Electron affinity, ionisation energy and band gap for a set of films that contain cadmium

For each of 9 films that contain cadmium, the table gives electron affinity, ionisation energy and band gap. Values are results of MS2 calculations carried out with VASP 6.6.1. Geometry relaxation had been carried out with PBE and was not repeated here.

```
crystal          crystal structure                     film  electron affinity (eV)  ionisation energy (eV)  band gap (eV)
CdSbS2Cl(001)                 Pnma                   12.8 Å                    4.56                   5.620          1.062
Cd3Se2S(110)                     –   13 Å, S at the surface                    4.55                   5.922          1.374
CdSe(110)                        –  13 Å, Se at the surface                    4.50                   5.896          1.392
Cd3TeSe2(110)                    –  13 Å, Te at the surface                    4.30                   5.406          1.101
Cd5Se2S3(11-20)                R3m                    8.5 Å                    4.26                   6.069          1.808
CdTe(110)              zinc blende                   11.7 Å                    3.94                   5.425          1.488
MgZnCd2Te4(010)                 Cm                   11.5 Å                    3.69                   5.547          1.854
CaCd2As2(11-20)              P-3m1                    4.5 Å                    3.57                   4.755          1.186
Cd2TeSe(11-20)                P3m1                    4.5 Å                    3.48                   5.856          2.376
```

Crystals with a larger electron affinity tend to have a smaller band gap, though not in every case. A counterexample is Cd5Se2S3(11-20) against CaCd2As2(11-20): its electron affinity is larger (4.26 eV against 3.57 eV), but its band gap of 1.808 eV is larger than the 1.186 eV of CaCd2As2(11-20).

One more exception is given by Cd3Se2S(110) and Cd3TeSe2(110). Although the electron affinity of Cd3Se2S(110) is larger (4.55 eV compared with 4.30 eV), the band gap of Cd3Se2S(110) is larger (1.374 eV compared with 1.101 eV). Averaged over the 3 crystals that contain sulfur, the electron affinity is 4.46 eV, against 3.91 eV for the remaining crystals. The electron affinity of Cd3TeSe2(110) (4.30 eV) is close to that of Cd5Se2S3(11-20) (4.26 eV), while their band gaps differ markedly: 1.101 eV against 1.808 eV.